In the table that follows, 10 crystals that contain lithium are listed together with their band gap and effective hole mass, as calculated with PBE in SIESTA. All calculations were performed on structures that had been relaxed with PBEsol beforehand. It should be borne in mind that the mean atomic mass is determined by the chemical formula alone and was not calculated. It should be kept in mind that these calculations say nothing about whether all of the crystals can be made. Some of them exist only on paper.

```
crystal      structure  band gap (eV)  hole mass (mₑ)  mean atomic mass (u)
LiAg3O2           Ibam           0.84            0.51                    60
NaLi3S6             Cm           0.92            1.50                    24
Li2TiZnH8          P-1           1.27            1.29                    11
Li2S3           Cmc2_1           1.47            1.16                    22
LiAgBrCl          P3m1           2.41            1.27                    58
RbLiTaNbO6         R3m           2.52            1.53                    46
LiTi2BiO6           R3           2.69            1.97                    41
Na3Li3I2Cl4       P2/m           3.13            0.63                    40
LiNbO3            C2/m           3.60            1.49                    30
Li7TaO6             R3           4.47            1.15                    23
```

The values of the effective hole mass extend from 0.51 mₑ, obtained for LiAg3O2, up to 1.97 mₑ, obtained for LiTi2BiO6. For these crystals, knowledge of the band gap gives no clear indication of the effective hole mass.